Computed surface energy, mean nearest-neighbour distance and band gap of films with (010) faces

We calculated the surface energy, mean nearest-neighbour distance and band gap of 10 films with (010) faces with r2SCAN. The calculations were run in VASP, and the results are collected in the table below.

| crystal | crystal structure | film | surface energy (J/m²) | mean nearest-neighbour distance (Å) | band gap (eV) |
|---|---|---|---|---|---|
| CoNiSi2(010) | Pmn2_1 | 15.5 Å | 2.85 | 2.25 | 0.0 |
| HfSnO4(010) | P2_1/c | 7.2 Å | 1.54 | 2.00 | 2.9 |
| HfPtSi2(010) | Pmn2_1 | 17.1 Å | 1.85 | 2.52 | 0.0 |
| Sn3Te2Se(010) | C2/m | 19.7 Å | 0.27 | 2.96 | 0.0 |
| V2O5(010) | Pmmn | 11.7 Å | 0.77 | 1.70 | 1.4 |
| NiRuSi2(010) | Pmn2_1 | 5.5 Å | 2.90 | 2.31 | 0.0 |
| KClO3(010) | P2_1/m | 11.2 Å | 0.24 | 1.73 | 5.7 |
| HfTaNbC3(010) | Imm2 | 6.7 Å | 1.65 | 2.19 | 0.0 |
| ZrTiO4(010) | P2_1/m | 5.8 Å | 0.44 | 1.86 | 4.5 |
| TaNbAsP(010) | Imm2 | 10.2 Å | 2.65 | 2.52 | 0.0 |

As a rule, crystals with a higher surface energy have a smaller band gap, though the tendency is not strict. One exception is HfSnO4(010). Its surface energy is higher than that of Sn3Te2Se(010) (1.54 J/m² against 0.27 J/m²), yet its band gap is larger (2.9 eV against 0.0 eV). The highest surface energy in the table belongs to NiRuSi2(010) (2.90 J/m²). The lowest surface energy belongs to KClO3(010) (0.24 J/m²). For the 3 crystals that contain silicon, the mean surface energy comes to 2.53 J/m². The remaining crystals give a mean of 1.08 J/m².